**Calculated volume per atom and density of crystals with the zinc-blende structure**

Below are 12 crystals with the zinc-blende structure with their volume per atom and density. The values come from calculations with RPBE+D3(BJ), run in VASP. The mean atomic mass needs no calculation. The formula alone fixes it.

<table>
<tr><th>crystal</th><th>mean atomic mass (u)</th><th>volume per atom (Å³)</th><th>density (g/cm³)</th></tr>
<tr><td>MgS</td><td>28</td><td>20.57</td><td>2.3</td></tr>
<tr><td>AlN</td><td>20</td><td>9.76</td><td>3.5</td></tr>
<tr><td>AlAs</td><td>51</td><td>20.85</td><td>4.1</td></tr>
<tr><td>HgTe</td><td>164</td><td>31.36</td><td>8.7</td></tr>
<tr><td>GaF</td><td>44</td><td>24.27</td><td>3.0</td></tr>
<tr><td>InAs</td><td>95</td><td>25.76</td><td>6.1</td></tr>
<tr><td>GaP</td><td>50</td><td>18.55</td><td>4.5</td></tr>
<tr><td>GaSb</td><td>96</td><td>25.68</td><td>6.2</td></tr>
<tr><td>GaN</td><td>42</td><td>10.82</td><td>6.4</td></tr>
<tr><td>CdTe</td><td>120</td><td>31.03</td><td>6.4</td></tr>
<tr><td>SiC</td><td>20</td><td>9.59</td><td>3.5</td></tr>
<tr><td>BP</td><td>21</td><td>10.57</td><td>3.3</td></tr>
</table>

Where the mean atomic mass is higher, the density is mostly higher as well. Compare AlAs and GaN. The mean atomic mass is higher for AlAs (51 u) than for GaN (42 u). The density is lower for AlAs (4.1 g/cm³) than for GaN (6.4 g/cm³). The volume per atom of AlAs is 20.85 Å³. That of GaN is 10.82 Å³. This difference makes AlAs less dense, even with its heavier atoms. Density is mean atomic mass over volume per atom. MgS against AlN is a further exception. For MgS the mean atomic mass is 28 u, for AlN it is 20 u, so MgS has the higher mean atomic mass. The density of MgS is 2.3 g/cm³, which is lower than 3.5 g/cm³. MgS is less dense than AlN, although its atoms are heavier. The reason is the room they take. The volume per atom is 20.57 Å³ for MgS, against 9.76 Å³ for AlN. Density is mean atomic mass over volume per atom. HgTe has the highest density in the table, 8.7 g/cm³. MgS has the lowest density, 2.3 g/cm³.